## Table of change in volume per atom, maximum gap near the Fermi level, maximum atomic spin moment and distance to the site's neighbours for scandium-doped crystals

For 9 scandium-doped crystals, the change in volume per atom, maximum gap near the Fermi level, maximum atomic spin moment and distance to the site's neighbours were calculated with r2SCAN, using the unnamed code, and the results are collected in the table.

| crystal | crystal structure | defect | change in volume (%) | max. gap near the Fermi level (eV) | max. spin moment of an atom (μB) | mean distance to neighbours (Å) |
|---|---|---|---|---|---|---|
| LiLa2FeO6 | R-3 | Sc-doped, cell of 40 atoms | -0.19 | 1.295 | 2.4 | 2.4713 |
| CaMoO4 | I4_1/a | Sc-doped, cell of 48 atoms | -2.73 | 3.301 | 0.2 | 2.2747 |
| HfGeO4 | I4_1/a | Sc-doped, cell of 24 atoms | 0.34 | 4.870 | 0.1 | 2.2232 |
| Ba2ZrO4 | I4/mmm | Sc-doped, cell of 35 atoms | -0.46 | 3.727 | 0.2 | 2.1139 |
| Sr2Ti3O8 | C2/m | Sc-doped, cell of 26 atoms | 2.32 | 3.122 | 0.2 | 2.1094 |
| SrHfO3 | Pnma | Sc-doped, cell of 40 atoms | 0.08 | 4.762 | 0.1 | 2.0991 |
| ZrHf3O8 | Amm2 | Sc-doped, cell of 24 atoms | 0.11 | 4.564 | 0.2 | 2.0946 |
| LiTaO3 | R3c | Sc-doped, cell of 70 atoms | 0.79 | 3.646 | 0.5 | 2.0764 |
| WO3 | P6/mmm | Sc-doped, cell of 24 atoms | 4.25 | 0.551 | 0.3 | 2.0503 |

As a rule, where the change in volume per atom is larger, the distance to the site's neighbours is smaller. Sc-doped HfGeO4 and Sc-doped SrHfO3 go against this tendency: Sc-doped HfGeO4 has the larger change in volume per atom (0.34 % against 0.08 %), yet its distance to the site's neighbours is larger, 2.2232 Å against 2.0991 Å. The tendency is broken by Sc-doped Sr2Ti3O8 and Sc-doped ZrHf3O8 as well. Here the larger change in volume per atom belongs to Sc-doped Sr2Ti3O8, 2.32 % as opposed to 0.11 %, whereas the distance to the site's neighbours is larger for Sc-doped Sr2Ti3O8 (2.1094 Å) than for Sc-doped ZrHf3O8 (2.0946 Å). Of all crystals in the table, Sc-doped WO3 has the largest change in volume per atom, at 4.25 %, and Sc-doped CaMoO4 the smallest, at -2.73 %.